Table of lattice parameter a and elastic constant C33 for crystals of space group P-3m1 that contain selenium

In the table, 10 crystals of space group P-3m1 that contain selenium are listed together with their lattice parameter a and elastic constant C33, obtained from PBE calculations performed in the unnamed plane-wave code.

```
crystal,a (Å),C33 (GPa)
MgPb2Te2Se,4.4196,67.7
Mg2SnSe3,4.0242,98.4
Cd2PbSe2S,4.1048,90.9
Zn2PbSe2S,3.8983,113.0
SnPb2Te2Se,4.5248,62.4
SnPb2Se3,4.3602,71.1
Cd2SnSe3,4.1419,84.0
Mg2PbSe2S,3.9730,108.2
Hg2PbSe2S,4.1487,80.4
CdPb2Te2Se,4.4635,62.8
```

Of the crystals listed, SnPb2Te2Se has the largest lattice parameter a, 4.5248 Å, and Zn2PbSe2S has the smallest lattice parameter a, 3.8983 Å. The ranking by lattice parameter a is the exact reverse of the ranking by elastic constant C33 for every crystal in the table. For the subset of 3 crystals that contain tellurium, the average lattice parameter a amounts to 4.4693 Å, whereas the other crystals average 4.0930 Å.

No statement on the synthesis of these crystals is implied by the calculations, and a number of them are hypothetical.